Using PBEsol in the unnamed plane-wave code, we computed the maximum shift of a host atom, defect formation energy and gap between filled and empty levels of 7 oxygen interstitials. The table summarizes what came out.

```
crystal     crystal structure                            defect  max. shift of a host atom (Å)  defect formation energy (eV)  gap between filled and empty levels (eV)
SiC                    P6_3mc  O interstitial, cell of 49 atoms                           0.47                           0.9                                       1.4
MoO3                     Pnna  O interstitial, cell of 33 atoms                           0.66                           4.0                                       1.3
SiGe3O8                    C2  O interstitial, cell of 25 atoms                           0.66                           1.7                                       2.8
Al3Ga2InN6                 Cm  O interstitial, cell of 37 atoms                           0.66                           1.1                                       2.0
MgSb2O6              P4_2/mnm  O interstitial, cell of 37 atoms                           0.72                           2.1                                       1.4
TiSi3O8                  P2/m  O interstitial, cell of 49 atoms                           0.87                           2.8                                       1.2
MgMn4O6                   P-1  O interstitial, cell of 34 atoms                           1.26                          −1.7                                       0.2
```

Sorting by maximum shift of a host atom and by gap between filled and empty levels gives broadly opposite orders, since crystals with a larger maximum shift of a host atom tend to have a smaller gap between filled and empty levels. A counterexample: the O interstitial in SiGe3O8 (maximum shift of a host atom 0.66 Å, gap between filled and empty levels 2.8 eV) and the O interstitial in SiC (maximum shift of a host atom 0.47 Å, gap between filled and empty levels 1.4 eV). The maximum shift of a host atom of the O interstitial in SiGe3O8 is larger, yet its gap between filled and empty levels is larger. The largest gap between filled and empty levels in the table belongs to the O interstitial in SiGe3O8, and the smallest gap between filled and empty levels belongs to the O interstitial in MgMn4O6. Each defect is taken as neutral, and its energy is given for exchange of atoms with the pure elements.